Densities of states near the Fermi level in a set of crystals of space group Pmmn

To get a feel for how such data can be read, we start from a table of 7 crystals of space group Pmmn. Their densities of states near the Fermi level were calculated with PBE in VASP. It is important to know that the atomic positions and cell shapes came from an earlier relaxation with PBEsol. The values of mean atomic mass are not outcomes of the calculations but follow from the formula of each crystal.

```
crystal  DOS within 0.2 eV of the Fermi level (states/eV per atom)  mean atomic mass (u)
ZrTiC2                                                       0.149                 40.78
RuB2                                                         0.211                 40.90
ZrHfSi2                                                      0.419                 81.47
Co3Ag                                                        1.064                 71.17
NiPtGe                                                       0.505                108.80
Ni3Ru                                                        1.803                 69.29
NiSi                                                         0.274                 43.39
```

As a rule of thumb for this table, a higher density of states near the Fermi level mostly comes with a higher mean atomic mass, even if not every pair of crystals follows it. An exception can be found in Ni3Ru and ZrHfSi2. With 1.803 states/eV per atom, Ni3Ru has a higher density of states near the Fermi level than ZrHfSi2 with 0.419 states/eV per atom, yet its mean atomic mass (69.29 u) is lower than the mean atomic mass of ZrHfSi2 (81.47 u). Of all the crystals listed, Ni3Ru has the highest density of states near the Fermi level (1.803 states/eV per atom) and ZrTiC2 the lowest (0.149 states/eV per atom).